**Table of energy above the bulk and layer spacing for sheets that contain molybdenum**

The following 7 sheets that contain molybdenum were calculated with PET-OMAD-S+D3(BJ). The program was UPET 0.3.1. The table shows their energy above the bulk and layer spacing.

| crystal | form | energy above the bulk (J/m²) | layer spacing (Å) |
|---|---|---|---|
| MoSe2 | 2 layers | 0.91 | 6.21 |
| MoSeS | 5 layers | 0.91 | 6.03 |
| Mo5Te3Se7 | 2 layers | 0.91 | 6.40 |
| WMoSe4 | 3 layers | 0.92 | 6.22 |
| MoS2 | 4 layers | 0.93 | 5.79 |
| MoTeSe | 4 layers | 1.04 | 6.41 |
| MoTeS | 4 layers | 1.12 | 6.20 |

No clear connection between the layer spacing and the energy above the bulk can be seen here. Among these crystals, the layer spacing of MoTeSe is largest, namely 6.41 Å. That of MoS2 is smallest, namely 5.79 Å.

In layer spacing, MoSe2 and MoTeS are nearly alike, at 6.21 Å and 6.20 Å. In energy above the bulk they differ clearly, at 0.91 J/m² and 1.12 J/m². Of the crystals listed, 3 contain sulfur. Their mean layer spacing is 6.01 Å. The mean for the remainder is 6.31 Å.